### Single layers: minimum direct gap and effective electron mass

The table below lists the minimum direct gap and effective electron mass of 15 single layers, calculated with PBE in GPAW 26.7.0.

```
crystal     minimum direct gap (eV)  electron mass (mₑ)
AuCl                          2.242                2.61
HfO2                          5.027                1.47
CdSnBr6                       2.043                1.46
YInTe2Cl2                     1.892                0.82
Mg2SnSe6S                     1.667                0.53
PI3                           2.091                0.45
PbBr2                         3.151                0.35
HfSe2                         1.491                0.34
GaSbSe3                       1.089                0.33
LaLuGeI2                      0.579                0.26
Sn2BrN                        0.763                0.25
InGe2SbS5                     0.891                0.23
GePb3Se4                      0.941                0.22
AlInCdS4                      0.941                0.22
GeBi2Te3Se                    0.875                0.10
```

Crystals with a larger effective electron mass mostly have a larger minimum direct gap as well. This does not hold for LaLuGeI2 and GePb3Se4. Although LaLuGeI2 has a larger effective electron mass, 0.26 mₑ against 0.22 mₑ, its minimum direct gap of 0.579 eV is smaller than the 0.941 eV of GePb3Se4. Of all the crystals here, HfO2 has the largest minimum direct gap (5.027 eV), while LaLuGeI2 has the smallest (0.579 eV).